Single layers and their computed electron affinity, minimum direct gap and ionisation energy

The electron affinity, minimum direct gap and ionisation energy shown in the table for 10 single layers are not measured but computed, using rSCAN as implemented in GPAW 26.7.0. The structures used here were not relaxed with the same method but had been relaxed beforehand with PBEsol.

| crystal | electron affinity (eV) | minimum direct gap (eV) | ionisation energy (eV) |
|---|---|---|---|
| CdHgBr4 | 4.545 | 2.83 | 7.4 |
| YCl3 | 3.165 | 5.65 | 8.8 |
| HgPbBr4 | 4.652 | 2.81 | 7.1 |
| Al2PBr | 4.290 | 1.94 | 5.0 |
| MoO2 | 5.907 | 1.99 | 7.0 |
| RhSbS4 | 5.655 | 0.60 | 6.0 |
| TaRhS4 | 5.531 | 0.61 | 6.1 |
| SnI2 | 3.702 | 2.69 | 6.0 |
| CaHgCl4 | 4.804 | 3.35 | 8.1 |
| ZrHfSnSe6 | 5.549 | 1.16 | 6.5 |

On the whole, the minimum direct gap and the ionisation energy rise together: where the minimum direct gap is larger, the ionisation energy is mostly higher too, with some exceptions. SnI2 and ZrHfSnSe6 run against this tendency. SnI2 has the larger minimum direct gap (2.69 eV against 1.16 eV), while its ionisation energy of 6.0 eV is lower than the 6.5 eV of ZrHfSnSe6. Among the crystals in the table, 3 contain mercury. Their mean ionisation energy is 7.5 eV, whereas the mean for the others is 6.5 eV.